## Computed values of gap between filled and empty levels, maximum atomic spin moment and maximum shift of a host atom for point defects in crystals that contain calcium

For 10 point defects in crystals that contain calcium, the gap between filled and empty levels, maximum atomic spin moment and maximum shift of a host atom were calculated with r2SCAN using the unnamed code. The results are collected in the following table.

| crystal | crystal structure | defect | gap between filled and empty levels (eV) | max. spin moment of an atom (μB) | max. shift of a host atom (Å) |
|---|---|---|---|---|---|
| Ca3Zn2Cu2P4 | P-3m1 | Zn-on-P antisite (4-fold site), cell of 44 atoms | 0.00 | 0.095 | 0.12 |
| CaGe2O5 | P-1 | Ge vacancy (site 3 of 3), cell of 31 atoms | 0.00 | 0.835 | 0.54 |
| CsCaH3 | R-3m | Ca vacancy, −1% biaxial strain in the (111) plane, cell of 44 atoms | 0.00 | 0.233 | 0.15 |
| Ba2CaWO6 | I4/m | Ca vacancy, cell of 39 atoms | 0.00 | 0.135 | 0.19 |
| CaFeSeO | Pnma | Fe vacancy, cell of 31 atoms | 0.28 | 3.592 | 0.36 |
| Ba2CaMoO6 | I4/m | Ba vacancy, cell of 29 atoms | 0.39 | 0.622 | 0.32 |
| Ba3CaCl4F4 | I4mm | Cl vacancy (13-fold site), cell of 23 atoms | 0.84 | 0.019 | 0.20 |
| CaSeO4 | I4_1/a | Se vacancy, cell of 23 atoms | 0.87 | 0.371 | 1.25 |
| SrCa2F6 | I4/mmm | F vacancy (10-fold site), cell of 35 atoms | 1.04 | 0.027 | 0.06 |
| CaCl2O4 | – | Cl vacancy, sheet, cell of 27 atoms | 1.16 | 0.346 | 0.68 |

On the whole, the maximum atomic spin moment is larger where the maximum shift of a host atom is larger, though the tendency is not strict. The tendency does not hold for the Se vacancy in CaSeO4 and the Fe vacancy in CaFeSeO. Although the maximum shift of a host atom of the Se vacancy in CaSeO4 is larger (1.25 Å, compared with 0.36 Å), its maximum atomic spin moment of 0.371 μB is smaller than the 3.592 μB of the Fe vacancy in CaFeSeO. The comparison of the Cl vacancy in Ba3CaCl4F4 with the Zn-on-P antisite in Ca3Zn2Cu2P4 gives one more exception. The Cl vacancy in Ba3CaCl4F4 has the larger maximum shift of a host atom (0.20 Å, against 0.12 Å for the Zn-on-P antisite in Ca3Zn2Cu2P4), while its maximum atomic spin moment of 0.019 μB is nonetheless smaller than the 0.095 μB found for the Zn-on-P antisite in Ca3Zn2Cu2P4. Taking the 6 crystals that contain oxygen as a group gives a mean maximum shift of a host atom of 0.56 Å, compared with 0.13 Å for the rest of the table. The Se vacancy in CaSeO4 shows the largest maximum shift of a host atom, 1.25 Å, whereas the F vacancy in SrCa2F6 shows the smallest, 0.06 Å.